## Distance to the site's neighbours and substitution energy for a set of carbon-doped crystals

The table below lists the distance to the site's neighbours and substitution energy of 12 carbon-doped crystals, calculated with PET-OMAD-S in UPET.

| crystal | crystal structure | defect | mean distance to neighbours (Å) | substitution energy (eV) |
|---|---|---|---|---|
| Sc5InN6 | C2/m | C-doped, cell of 24 atoms | 2.254 | 3.68 |
| Zr3TiN4 | P4/mmm | C-doped, cell of 32 atoms | 2.228 | 1.80 |
| Hf2TiNb3N6 | P3m1 | C-doped, cell of 48 atoms | 2.202 | 1.54 |
| WMoN2 | P6_3/mmc | C-doped, cell of 32 atoms | 2.153 | 0.43 |
| GaInP2 | R3m | C-doped, +1.5% biaxial strain in the (0001) plane, cell of 28 atoms | 2.144 | 3.40 |
| Si2GeSn | R3m | C-doped, cell of 28 atoms | 2.141 | 1.00 |
| InAlN2 | Cm | C-doped, cell of 32 atoms | 2.050 | 3.53 |
| Si7Sn | P-43m | C-doped, cell of 32 atoms | 2.044 | 1.20 |
| GeSe | – | C-doped, sheet, cell of 32 atoms | 1.980 | 3.63 |
| AlGa5N6 | P3m1 | C-doped, cell of 48 atoms | 1.925 | 3.19 |
| KCu4S3 | P4/mmm | C-doped, cell of 32 atoms | 1.890 | 4.07 |
| B4PN3 | Pmm2 | C-doped, cell of 32 atoms | 1.628 | −1.81 |

Among these crystals, C-doped KCu4S3 has the highest substitution energy, at 4.07 eV, and C-doped B4PN3 the lowest, at −1.81 eV. In this table, the distance to the site's neighbours and the substitution energy show no clear relation to each other. The 3 crystals that contain indium have a mean substitution energy of 3.54 eV, and the others one of 1.67 eV.

The energies listed are for neutral defects, where atoms are exchanged with the pure elements.